**Results for point defects in crystals that contain titanium: gap between filled and empty levels and maximum atomic spin moment**

For 10 point defects in crystals that contain titanium, the gap between filled and empty levels and maximum atomic spin moment were calculated with LDA in CP2K. The values are collected in the following table. The geometries had been optimized with r2SCAN prior to the calculations reported here.

| crystal | crystal structure | defect | gap between filled and empty levels (eV) | max. spin moment of an atom (μB) |
|---|---|---|---|---|
| TiO2 | P4_2/mnm | Ti vacancy, cell of 23 atoms | 0.14 | 1.0 |
| MgZrTiO5 | Amm2 | 10% N | 0.11 | 0.8 |
| TiAl2O5 | Cmcm | Cd-doped, cell of 48 atoms | 0.20 | 0.2 |
| KLaTi2O6 | P4/mmm | 8.33% N | 0.00 | 0.7 |
| Ti2SnPb3O9 | P4mm | Ti vacancy (site 2 of 2), cell of 29 atoms | 0.00 | 0.0 |
| ZrTiSe4 | Pmmn | Se vacancy (site 1 of 4), cell of 23 atoms | 0.00 | 0.0 |
| TiSiC2 | R3m | N-doped, cell of 48 atoms | 0.00 | 0.2 |
| NaTi2BiO6 | R3 | Ti vacancy (6-fold site), cell of 29 atoms | 0.25 | 0.8 |
| TiZnO3 | R-3 | Ga-doped, cell of 40 atoms | 0.00 | 0.1 |
| PbTiO3 | P4mm | C-doped, cell of 30 atoms | 0.18 | 1.2 |

For most pairs of crystals, the one with the larger maximum atomic spin moment also has the larger gap between filled and empty levels. One counterexample is MgZrTiO5 with 10% N, whose maximum atomic spin moment of 0.8 μB is larger than that of Cd-doped TiAl2O5 (0.2 μB). Its gap between filled and empty levels of 0.11 eV is nevertheless smaller than the 0.20 eV found for Cd-doped TiAl2O5.